Listed below are the maximum atomic spin moment and maximum gap near the Fermi level of 14 point defects in crystals that contain magnesium. All values were obtained from calculations with HSE06 in VASP 6.6.1. All calculations were performed on structures previously relaxed with r2SCAN.

```
crystal	crystal structure	defect	max. spin moment of an atom (μB)	max. gap near the Fermi level (eV)
Mg2ZnCd2S5	Imm2	As-doped, cell of 30 atoms	0.3	1.29
MgZnCd2S4	P3m1	Zn vacancy, cell of 31 atoms	0.4	1.76
MgSe	wurtzite	P-doped, cell of 48 atoms	0.3	2.00
MgSnP2S6	–	Si-doped, sheet, cell of 30 atoms	0.1	2.11
La2MgCoO6	R-3	Ir-doped, cell of 40 atoms	1.5	2.46
MgScGaO4	R3m	Sc vacancy, cell of 27 atoms	0.7	2.54
Mg2AlIN2	I-4m2	Li-doped, cell of 30 atoms	0.2	2.72
MgRh2O4	spinel	Cr-doped, cell of 28 atoms	2.9	3.08
MgCN2	R-3m	Se-doped, cell of 64 atoms	0.3	3.19
MgAl2Ga2CdO8	Imm2	Mg-on-Al antisite, cell of 28 atoms	0.2	4.02
La2MgGeO6	R-3	Sb-doped, cell of 70 atoms	0.4	4.14
Mg2SiSnO6	R3	Al-doped, cell of 70 atoms	0.1	5.02
KNaMg2F6	P4/mmm	16.7% O	0.8	5.39
MgGeO3	R-3	Na-doped, cell of 40 atoms	0.1	5.43
```

Na-doped MgGeO3 is found to have the largest maximum gap near the Fermi level in the table (5.43 eV), while As-doped Mg2ZnCd2S5 has the smallest (1.29 eV). Within this table, the maximum atomic spin moment gives no clear indication of the maximum gap near the Fermi level. For the 3 crystals that contain sulfur, the mean maximum gap near the Fermi level is 1.72 eV. For the remaining crystals it is 3.64 eV.